# Minimum direct gap, effective electron mass and effective hole mass for a set of crystals of space group Amm2

The table below lists the minimum direct gap, effective electron mass and effective hole mass of 10 crystals of space group Amm2, calculated with PBEsol in VASP 6.6.1. The crystal structures had been relaxed with PBE before these calculations.

| crystal | minimum direct gap (eV) | electron mass (mₑ) | hole mass (mₑ) |
|---|---|---|---|
| Ba3ZrSnPbO9 | 1.0 | 0.240 | 1.15 |
| Al4AsP3 | 1.3 | 0.303 | 0.30 |
| Ga4Tl4TeSe6S | 0.5 | 0.352 | 0.70 |
| MgZr4ZnO10 | 4.3 | 1.754 | 3.16 |
| MgZnSi4O10 | 4.2 | 0.406 | 3.12 |
| KScTi2O6 | 3.1 | 4.422 | 1.71 |
| K5LiS6 | 1.7 | 0.487 | 2.15 |
| Ba2CaTi3O9 | 2.7 | 0.790 | 1.27 |
| Ga4Au4TeSe6S | 0.6 | 0.474 | 0.64 |
| Ga4AsP3 | 1.0 | 0.084 | 0.15 |

At 3.16 mₑ, the effective hole mass of MgZr4ZnO10 is the largest listed here. The smallest value, 0.15 mₑ, is that of Ga4AsP3. Taken as a whole, the table shows a tendency for the minimum direct gap to be larger in crystals whose effective hole mass is larger. Not every pair follows the pattern. For Ga4Tl4TeSe6S and Ga4AsP3, the effective hole masses are 0.70 mₑ and 0.15 mₑ, so Ga4Tl4TeSe6S has the larger effective hole mass, yet the minimum direct gaps are 0.5 eV and 1.0 eV, and the minimum direct gap of Ga4Tl4TeSe6S is the smaller one. The 3 crystals that contain gallium have a mean effective hole mass of 0.50 mₑ, and the others one of 1.84 mₑ.

Some of the crystals here exist only on paper, and calculations of this kind cannot show whether all of them can be made.